### Elastic constant C13 and volume per atom across crystals that contain gallium

Calculations with PBE+D4, run in CP2K 2026.2, supply the elastic constant C13 and volume per atom of the 7 crystals that contain gallium in the table.

| crystal | structure | C13 (GPa) | volume per atom (Å³) |
|---|---|---|---|
| GaInS2 | P-6m2 | 15.0 | 23.5 |
| Ga2TeSe | P-6m2 | 15.9 | 27.3 |
| GaInSe2 | P-6m2 | 16.3 | 26.8 |
| Al2GaAs3 | P3m1 | 36.2 | 22.9 |
| GaBP2 | R3m | 46.6 | 15.6 |
| AlGa2As2P | I-4m2 | 54.2 | 22.0 |
| GaInN2 | P3m1 | 87.6 | 13.7 |

- The volume per atom and the elastic constant C13 mostly move in opposite directions in this table.
- Ga2TeSe and GaInS2 run against this trend: Ga2TeSe has the larger volume per atom (27.3 Å³ against 23.5 Å³), yet its elastic constant C13 is higher, 15.9 GPa against 15.0 GPa.
- GaInS2 has the lowest elastic constant C13 of the set and GaInN2 the highest, with 15.0 GPa and 87.6 GPa.